Here we compare 19 crystals that contain aluminium. For each one the table gives the formation energy and mean nearest-neighbour distance. The values come from PBEsol calculations in GPAW.

```json
[
  {"crystal": "BaLaAl4", "structure": "P6/mmm", "formation energy (eV/atom)": -0.3100, "mean nearest-neighbour distance (Å)": 2.96},
  {"crystal": "Zr2Al3Ga3", "structure": "I-4m2", "formation energy (eV/atom)": -0.5358, "mean nearest-neighbour distance (Å)": 2.81},
  {"crystal": "SrAl2Ga2", "structure": "Imm2", "formation energy (eV/atom)": -0.3325, "mean nearest-neighbour distance (Å)": 2.74},
  {"crystal": "AlCoNiPt", "structure": "Pmmm", "formation energy (eV/atom)": -0.4563, "mean nearest-neighbour distance (Å)": 2.57},
  {"crystal": "AlGa7Pt4", "structure": "Amm2", "formation energy (eV/atom)": -0.6303, "mean nearest-neighbour distance (Å)": 2.56},
  {"crystal": "Al4NiCu2Pt", "structure": "Pmmm", "formation energy (eV/atom)": -0.5164, "mean nearest-neighbour distance (Å)": 2.55},
  {"crystal": "Al3GaSb2As2", "structure": "P3m1", "formation energy (eV/atom)": -0.2105, "mean nearest-neighbour distance (Å)": 2.52},
  {"crystal": "Al4Ni3Pt", "structure": "P4/mmm", "formation energy (eV/atom)": -0.7279, "mean nearest-neighbour distance (Å)": 2.51},
  {"crystal": "AlIn5P6", "structure": "P-4m2", "formation energy (eV/atom)": -0.2732, "mean nearest-neighbour distance (Å)": 2.50},
  {"crystal": "NaMg2AlSe4", "structure": "I-42m", "formation energy (eV/atom)": -1.0926, "mean nearest-neighbour distance (Å)": 2.49},
  {"crystal": "AlGa3As2P2", "structure": "I2_12_12_1", "formation energy (eV/atom)": -0.3772, "mean nearest-neighbour distance (Å)": 2.40},
  {"crystal": "YScAlN3", "structure": "P3m1", "formation energy (eV/atom)": -1.6098, "mean nearest-neighbour distance (Å)": 2.21},
  {"crystal": "YSc4AlN6", "structure": "Cm", "formation energy (eV/atom)": -1.8129, "mean nearest-neighbour distance (Å)": 2.16},
  {"crystal": "YAlN2", "structure": "Pmmn", "formation energy (eV/atom)": -1.3850, "mean nearest-neighbour distance (Å)": 2.12},
  {"crystal": "Ca2NbAlO6", "structure": "Fm-3m", "formation energy (eV/atom)": -3.0389, "mean nearest-neighbour distance (Å)": 2.05},
  {"crystal": "Al4AsN3", "structure": "P-43m", "formation energy (eV/atom)": -0.8185, "mean nearest-neighbour distance (Å)": 2.01},
  {"crystal": "Al3PN2", "structure": "I-4m2", "formation energy (eV/atom)": -0.9187, "mean nearest-neighbour distance (Å)": 2.00},
  {"crystal": "AlWN2", "structure": "P3m1", "formation energy (eV/atom)": -0.6810, "mean nearest-neighbour distance (Å)": 1.90},
  {"crystal": "AlCuO2", "structure": "R-3m", "formation energy (eV/atom)": -2.0841, "mean nearest-neighbour distance (Å)": 1.88}
]
```

AlCuO2 shows the smallest mean nearest-neighbour distance, 1.88 Å. BaLaAl4 shows the largest, 2.96 Å. Crystals with a higher formation energy mostly have a larger mean nearest-neighbour distance as well. Zr2Al3Ga3 has a formation energy of −0.5358 eV/atom and a mean nearest-neighbour distance of 2.81 Å. AlIn5P6 has a higher formation energy, −0.2732 eV/atom. Its mean nearest-neighbour distance, 2.50 Å, is nonetheless smaller. This pair goes against the trend.